**A table of density of states near the Fermi level and Fermi velocity for crystals of two elements**

For 11 crystals of two elements, the following table gives the density of states near the Fermi level and Fermi velocity as calculated with BLYP in SIESTA 5.4.2. The crystal structures had been relaxed beforehand with r2SCAN. Unlike the other columns, the mean atomic mass needs no calculation: it comes straight from the formula.

| crystal | mean atomic mass (u) | DOS within 0.2 eV of the Fermi level (states/eV per atom) | mean Fermi velocity (×10⁵ m/s) |
|---|---|---|---|
| TaN (wurtzite) | 97 | 0.2 | 2.924 |
| Ag2Mo (Immm) | 104 | 1.0 | 3.025 |
| NbN (wurtzite) | 53 | 0.3 | 3.132 |
| CuIr (R-3m) | 128 | 1.2 | 3.753 |
| WN (wurtzite) | 99 | 0.7 | 3.617 |
| TiN (P6_3/mmc) | 31 | 0.5 | 4.807 |
| ScC (rock salt) | 28 | 0.7 | 5.673 |
| CuIr (CsCl type) | 128 | 1.8 | 3.143 |
| Pt2Mo (Immm) | 162 | 0.6 | 5.232 |
| Cd3Ni (Cu3Au type) | 99 | 0.4 | 8.550 |
| W2Mo (Immm) | 155 | 0.8 | 6.585 |

No crystal here goes above the Fermi velocity of Cd3Ni, which is 8.550 ×10⁵ m/s, or below that of TaN, which is 2.924 ×10⁵ m/s. In this table, the mean atomic mass and the Fermi velocity show no clear relation to each other.